For each of 16 crystals of three elements, the table gives the volume per atom and Young's modulus as calculated with PET-OMAD-S in UPET.

| crystal | structure | volume per atom (Å³) | Young's modulus (GPa) |
|---|---|---|---|
| CsPbI3 | cubic perovskite | 48.66 | 17.88 |
| Cs3RbBr4 | Pm-3m | 45.06 | 15.21 |
| Ca2GaSb | Amm2 | 26.94 | 58.53 |
| Ca4Sb2O | I4/mmm | 24.77 | 83.28 |
| Na8SeS3 | Pm-3m | 23.70 | 39.89 |
| SrCd2Si2 | I4/mmm | 21.69 | 70.90 |
| Li8Te3S | Pm-3m | 20.38 | 47.01 |
| GePb2C2 | R3m | 18.36 | 64.32 |
| Li2AgPb | F-43m | 18.25 | 41.66 |
| Al4CuAg | P4/mmm | 17.31 | 89.98 |
| KNa3H4 | Pm-3m | 16.18 | 35.84 |
| ZrTa3Si4 | Pm | 15.53 | 233.44 |
| ZrSnO3 | cubic perovskite | 14.04 | 189.32 |
| TaNb2N3 | R32 | 10.66 | 477.25 |
| TiTaC2 | P4/mmm | 10.44 | 423.88 |
| Ti4NbN5 | R-3m | 9.53 | 393.94 |

The volume per atom is largest for CsPbI3 (48.66 Å³) and smallest for Ti4NbN5 (9.53 Å³). Crystals with a higher Young's modulus mostly have a smaller volume per atom. The tendency does not hold for Ca4Sb2O and KNa3H4. With 83.28 GPa against 35.84 GPa, Ca4Sb2O has the higher Young's modulus, but its volume per atom, 24.77 Å³, is larger than that of KNa3H4, 16.18 Å³. For the crystals that contain tantalum, 3 in all, the mean volume per atom comes to 12.21 Å³, against 23.45 Å³ for the remaining ones.